**Erbium-doped crystals: calculated maximum gap near the Fermi level, distance to the site's neighbours and change in volume per atom**

Using the unnamed code with PBEsol, we calculated the maximum gap near the Fermi level, distance to the site's neighbours and change in volume per atom of 7 erbium-doped crystals, and the results are collected in the table.

```
crystal  crystal structure                      defect  max. gap near the Fermi level (eV)  mean distance to neighbours (Å)  change in volume (%)
SiO2                P3_221  Er-doped, cell of 27 atoms                                 4.7                             2.04                   8.3
HfO2              P4_2/nmc  Er-doped, cell of 24 atoms                                 3.5                             2.22                   0.8
Al2O3                 Pbcn  Er-doped, cell of 40 atoms                                 2.8                             2.20                   3.4
BaTiO3                Amm2  Er-doped, cell of 40 atoms                                 1.9                             2.13                   3.0
CaF2              fluorite  Er-doped, cell of 24 atoms                                 1.1                             2.38                   1.1
ZnSnP2               I-42d  Er-doped, cell of 32 atoms                                 0.7                             2.67                   1.0
PbTe             rock salt  Er-doped, cell of 32 atoms                                 0.4                             3.16                  −0.4
```

Across the table, maximum gap near the Fermi level mostly falls as distance to the site's neighbours increases, so a larger distance to the site's neighbours tends to mean a smaller maximum gap near the Fermi level. Consider Er-doped HfO2 and Er-doped BaTiO3. Although the distance to the site's neighbours of Er-doped HfO2 is larger (2.22 Å against 2.13 Å), its maximum gap near the Fermi level is larger: 3.5 eV against 1.9 eV. At 4.7 eV, the maximum gap near the Fermi level of Er-doped SiO2 is the largest listed. Er-doped PbTe sits at the other end with 0.4 eV.